### Gap between filled and empty levels, change in volume per atom and distance to the site's neighbours of selenium-doped crystals

Using PBEsol in the unnamed plane-wave code, the gap between filled and empty levels, change in volume per atom and distance to the site's neighbours were calculated for 18 selenium-doped crystals, and the results are tabulated below.

| crystal | crystal structure | defect | gap between filled and empty levels (eV) | change in volume (%) | mean distance to neighbours (Å) |
|---|---|---|---|---|---|
| SbO2 | C2/c | Se-doped, cell of 36 atoms | 0.00 | 1.2 | 1.8960 |
| Ge3N4 | P6_3/m | Se-doped, cell of 42 atoms | 1.23 | 0.6 | 1.9878 |
| CaSiO3 | cubic perovskite | Se-doped, cell of 40 atoms | 2.37 | 6.3 | 2.1703 |
| Mg2PN3 | Cmc2_1 | Se-doped, cell of 36 atoms | 0.15 | 6.8 | 2.2311 |
| FeAsS | P2_1/c | Se-doped, cell of 36 atoms | 0.00 | 0.4 | 2.3739 |
| ZnS | P6_3mc | Se-doped, cell of 48 atoms | 2.03 | 0.6 | 2.4060 |
| AlGaPN | R3m | Se-doped, cell of 28 atoms | 0.00 | 1.7 | 2.4137 |
| Ga2S3 | P6_1 | Se-doped, cell of 30 atoms | 1.71 | 0.7 | 2.4297 |
| SnO2 | P4_2/mnm | Se-doped, cell of 24 atoms | 0.42 | 6.0 | 2.4734 |
| CdSiP2 | I-42d | Se-doped, cell of 32 atoms | 0.53 | 2.2 | 2.4947 |
| SnS2 | Fd-3m | Se-doped, cell of 24 atoms | 0.81 | -1.5 | 2.5243 |
| Al2GaAs2P | Cm | Se-doped, cell of 36 atoms | 0.00 | 0.6 | 2.5318 |
| ZnSnP2 | I-42d | Se-doped, cell of 40 atoms | 0.80 | 0.0 | 2.5382 |
| AgInTe2 | I-42d | Se-doped, cell of 32 atoms | 0.04 | -1.2 | 2.6396 |
| In7As4P3 | R3 | Se-doped, cell of 28 atoms | 0.00 | 2.0 | 2.7331 |
| Ba3SrTa2O9 | P6_3/m | Se-doped, cell of 30 atoms | 2.15 | 2.8 | 2.7796 |
| SrS | rock salt | Se-doped, cell of 54 atoms | 2.28 | 0.4 | 3.0375 |
| CaLa2S4 | I-42d | Se-doped, cell of 28 atoms | 1.85 | 0.8 | 3.1028 |

Splitting the table, the 3 crystals that contain arsenic give a mean gap between filled and empty levels of 0.00 eV, and the rest give 1.09 eV. The distance to the site's neighbours does not follow the gap between filled and empty levels in any clear way here.